Calculated formation energy and volume per atom of crystals of four elements

PBEsol calculations in VASP gave the formation energy and volume per atom listed here for 10 crystals of four elements. These calculations do not show whether all of these crystals can be made. Some exist only on paper.

```
crystal              formation energy (eV/atom)  volume per atom (Å³)
Ti3Co3SiGe2 (P-6)                        -0.730                13.047
Ba2ScBiO6 (P4/mmm)                       -2.470                14.862
BaSrFe4P4 (Cmmm)                         -0.911                16.621
ScInSeO2 (P2/m)                          -1.749                16.676
Zr2HfSiS8 (Pmm2)                         -0.970                18.755
LiTaAlP3 (Ama2)                          -0.311                19.329
Li4Mg4BiAs3 (P-43m)                      -0.640                20.864
InAgAuSn (P2/m)                          -0.116                22.127
Al4SbAsP2 (R3m)                          -0.367                23.100
AlGaIn4Sb6 (P3m1)                        -0.057                32.722
```

Where the formation energy is higher, the volume per atom tends to be larger too. The trend fails for Ti3Co3SiGe2 against ScInSeO2. With the higher formation energy (-0.730 eV/atom against -1.749 eV/atom), Ti3Co3SiGe2 has the smaller volume per atom (13.047 Å³ against 16.676 Å³). AlGaIn4Sb6 has the largest volume per atom in the table, 32.722 Å³, and Ti3Co3SiGe2 the smallest, 13.047 Å³. Averaged over the 3 crystals that contain aluminium, the volume per atom is 25.050 Å³, against 17.565 Å³ for the remainder.